I calculated the electron affinity and band gap of 8 films with (001) faces with r2SCAN, using VASP, and collect the results in the table below. I took the crystal structures from earlier relaxations performed with PBE.

```
crystal	crystal structure	film	electron affinity (eV)	band gap (eV)
Sc2InN3(001)	–	14 Å, In at the surface	3.5	0.6
MgH2(001)	rutile	9.0 Å	1.8	4.0
SnSe2(001)	Fd-3m	11.1 Å	5.5	0.5
KSbS2(001)	C2/c	11.9 Å	3.3	1.7
YN(001)	rock salt	14.7 Å	2.8	0.6
PbSe(001)	rock salt	15.5 Å	3.7	1.0
Li2HIO(001)	Pnma	6.6 Å	1.7	4.6
ScN(001)	rock salt	13.6 Å	3.4	0.3
```

The calculated electron affinity is smallest for Li2HIO(001), with 1.7 eV, and largest for SnSe2(001), with 5.5 eV. As a rule, though not without exception, a crystal with a larger electron affinity has a smaller band gap here. The trend breaks down for PbSe(001) relative to ScN(001). Its electron affinity is larger, at 3.7 eV against 3.4 eV, but its band gap is larger, at 1.0 eV against 0.3 eV.